**Maximum shift of a host atom and defect formation energy for point defects in crystals that contain iron**

For a first look at point defects in crystals that contain iron, the table shows the maximum shift of a host atom and defect formation energy of 15 of them, as calculated with PET-OMat-S in UPET 0.3.1.

\begin{tabular}{lrrrr}
\hline
crystal & crystal structure & defect & max. shift of a host atom (Å) & defect formation energy (eV) \\
\hline
Ga2FeSe4 & P-42m & Ga vacancy, cell of 27 atoms & 0.19 & 2.065 \\
FeNi & R-3m & Ni vacancy, cell of 31 atoms & 0.04 & 1.913 \\
FePTe3 & – & P-on-Te antisite, sheet, cell of 30 atoms & 0.24 & -0.059 \\
FeNi6Pt & P4/mmm & Ni-on-Pt antisite, cell of 32 atoms & 0.05 & 0.348 \\
AlFe6AsN2 & I-42m & Al-on-Fe antisite (13-fold site), cell of 40 atoms & 0.17 & 0.530 \\
Fe3Pd & Cu3Au type & Pd vacancy, cell of 31 atoms & 0.08 & 2.006 \\
Fe2CoNi4Pd & Pmmm & Ni vacancy (site 1 of 3), cell of 31 atoms & 0.05 & 1.751 \\
GaFe3Co4 & P4/mmm & Fe vacancy (site 3 of 3), cell of 31 atoms & 0.04 & 2.072 \\
LiFeAs & P4/nmm & Li vacancy, cell of 23 atoms & 0.03 & 1.186 \\
CaFe2AsP & I4mm & As-on-P antisite, cell of 25 atoms & 0.05 & 0.918 \\
FeCo & P4/mmm & Fe-on-Co antisite, −3.6\% biaxial strain in the (001) plane, cell of 32 atoms & 0.01 & 0.131 \\
Fe12PdPt3 & I4/mmm & Fe vacancy (next to 8 Fe and 4 Pt), cell of 31 atoms & 0.08 & 1.376 \\
ZrNbFe4 & F-43m & Zr-on-Fe antisite, cell of 24 atoms & 0.10 & 1.527 \\
FeCu2Se2S & P3m1 & Se vacancy (site 2 of 4), cell of 35 atoms & 1.16 & 0.928 \\
ScTaFe3Pt3 & P-4m2 & Fe-on-Pt antisite (next to 4 Fe, 4 Pt and 4 Sc), −1\% biaxial strain in the (001) plane, cell of 32 atoms & 0.05 & 1.792 \\
\hline
\end{tabular}

In this table, the defect formation energy and the maximum shift of a host atom are not related in any clear way. The defect formation energy is almost equal for the As-on-P antisite in CaFe2AsP (0.918 eV) and the Se vacancy in FeCu2Se2S (0.928 eV). Their maximum shift of a host atom, however, differs clearly, with 0.05 Å for the As-on-P antisite in CaFe2AsP and 1.16 Å for the Se vacancy in FeCu2Se2S. For these defect energies, the defects are neutral and the atoms are exchanged with the pure elements.